The Drude plasma energy, elastic constant C11 and bulk modulus of crystals of two elements from calculation

For 12 crystals of two elements, the Drude plasma energy, elastic constant C11 and bulk modulus were computed with the unnamed code using PBEsol. The values are collected in the table below.

| crystal | Drude plasma energy (eV) | C11 (GPa) | bulk modulus (GPa) |
|---|---|---|---|
| IrRu5 (R32) | 7.979 | 639 | 356.59 |
| TaB2 (P6/mmm) | 9.227 | 625 | 318.60 |
| TiPt3 (Cu3Au type) | 2.575 | 387 | 266.73 |
| IrO2 (rutile) | 3.940 | 334 | 299.83 |
| Ta3Nb2 (I4/mmm) | 8.604 | 283 | 197.22 |
| VSi2 (I4/mmm) | 4.812 | 261 | 184.67 |
| In2Rh (P4/mmm) | 6.104 | 193 | 110.40 |
| ZrAl3 (Cu3Au type) | 6.728 | 189 | 109.35 |
| LuAl2 (cubic Laves) | 4.160 | 189 | 88.64 |
| In2Co (P4/mmm) | 5.155 | 186 | 103.56 |
| ScAg (CsCl type) | 5.011 | 116 | 92.50 |
| In5Sn (R32) | 9.006 | 57 | 45.31 |

The highest elastic constant C11 in the table, 639 GPa, belongs to IrRu5, whereas In5Sn has the lowest, 57 GPa. Crystals with a higher elastic constant C11 tend to have a higher bulk modulus as well. Counter to this trend, the elastic constant C11 of LuAl2 (189 GPa) is higher than that of In2Co (186 GPa), and yet the bulk modulus of LuAl2 (88.64 GPa) is lower than that of In2Co (103.56 GPa).